# Lattice parameter a and Fermi velocity for a set of crystals with the Heusler structure

I calculated the lattice parameter a and Fermi velocity of 11 crystals with the Heusler structure with PBEsol in VASP 6.6.1, and the results are in the table below.

```json
[
  {"crystal": "MnGaRh2", "a (Å)": 5.97, "mean Fermi velocity (×10⁵ m/s)": 2.183},
  {"crystal": "LiRh2As", "a (Å)": 5.85, "mean Fermi velocity (×10⁵ m/s)": 2.906},
  {"crystal": "TaAgRu2", "a (Å)": 6.23, "mean Fermi velocity (×10⁵ m/s)": 3.043},
  {"crystal": "LiLu2Pt", "a (Å)": 6.79, "mean Fermi velocity (×10⁵ m/s)": 3.170},
  {"crystal": "ZrAlCd2", "a (Å)": 6.80, "mean Fermi velocity (×10⁵ m/s)": 3.929},
  {"crystal": "Hf2ZnRe", "a (Å)": 6.51, "mean Fermi velocity (×10⁵ m/s)": 3.970},
  {"crystal": "LiPt2Ge", "a (Å)": 6.01, "mean Fermi velocity (×10⁵ m/s)": 5.718},
  {"crystal": "TaWMo2", "a (Å)": 6.34, "mean Fermi velocity (×10⁵ m/s)": 7.352},
  {"crystal": "AuPd2Bi", "a (Å)": 6.57, "mean Fermi velocity (×10⁵ m/s)": 7.797},
  {"crystal": "LiZn2Ni", "a (Å)": 5.78, "mean Fermi velocity (×10⁵ m/s)": 8.179},
  {"crystal": "CuAu2Bi", "a (Å)": 6.71, "mean Fermi velocity (×10⁵ m/s)": 8.243}
]
```

The smallest lattice parameter a belongs to LiZn2Ni, at 5.78 Å. The largest belongs to ZrAlCd2, at 6.80 Å. Comparing the lattice parameter a with the Fermi velocity, there is no clear relation between them for this set of crystals.